# Volume per atom and formation energy in crystals that contain carbon, computed values

Using MACE 0.3.16 with MACE-MPA-0, volume per atom and formation energy were calculated for 9 crystals that contain carbon. The table gives the results. The column for mean atomic mass is taken from the formula of each crystal. Not all of these crystals are known to be makeable. The calculations do not tell, and some exist only on paper.

```
crystal	mean atomic mass (u)	volume per atom (Å³)	formation energy (eV/atom)
InC (P6_3/mmc)	63	16.79	1.408
Na2AlBC2 (P-6m2)	18	12.42	0.364
Si5C (P3m1)	25	17.05	0.254
Nb5C6 (P6_3/mcm)	49	12.13	-0.143
HfTa2NbV2C4 (Pm)	78	12.29	-0.530
YCN (C2/m)	38	14.51	-0.552
ZrHfC2 (P4/nmm)	73	12.90	-0.949
Hf5C2N3 (C2/m)	96	11.90	-1.570
Na2MgC2O6 (R-3)	17	11.01	-2.046
```

Of all entries, InC has the highest formation energy (1.408 eV/atom) and Na2MgC2O6 the lowest (-2.046 eV/atom). In general, formation energy and volume per atom go up together here, with a few departures. Compare Nb5C6 with ZrHfC2. The formation energy of Nb5C6 is -0.143 eV/atom, that of ZrHfC2 -0.949 eV/atom, and yet the volume per atom of Nb5C6 (12.13 Å³) is smaller than that of ZrHfC2 (12.90 Å³). Here too the tendency breaks down. With 0.364 eV/atom, Na2AlBC2 has a higher formation energy than YCN (-0.552 eV/atom). Its volume per atom of 12.42 Å³ is nonetheless smaller than the 14.51 Å³ found for YCN. Splitting the table, the 3 crystals that contain hafnium give a mean formation energy of -1.016 eV/atom, and the remaining ones -0.119 eV/atom.